## Calculated band gaps for crystals that contain sulfur

Calculated band gaps are given for 9 crystals that contain sulfur. The calculations were done with LDA in Quantum ESPRESSO. Relaxation of the structures was done beforehand, with PBE+D3(BJ). Unlike the other columns, the mean atomic mass is taken from the formula. No calculation is needed for it.

| crystal | band gap (eV) | mean atomic mass (u) |
|---|---|---|
| Nb2WMoS8 (P3m1) | 0.00 | 60.2 |
| WMo3S8 (P6_3/mmc) | 0.70 | 60.7 |
| Mo2SeS3 (P3m1) | 0.62 | 61.2 |
| ZnSiPbS4 (R3m) | 0.00 | 61.3 |
| PtSnS4 (C2/m) | 0.46 | 73.7 |
| PtSnSeS3 (Pm) | 0.38 | 81.5 |
| HfW2S6 (P3m1) | 0.00 | 82.1 |
| HfSnSe3S (P3m1) | 0.35 | 94.4 |
| Sb4Se3SI4 (Pm) | 1.19 | 105.3 |

Compare Mo2SeS3 and ZnSiPbS4. Their mean atomic mass is close (61.2 u, 61.3 u). Their band gap clearly differs (0.62 eV, 0.00 eV). Between mean atomic mass and band gap, no clear connection appears in this table. If only the 4 crystals that contain selenium are taken, the mean band gap is 0.64 eV. For the others, the mean is 0.23 eV.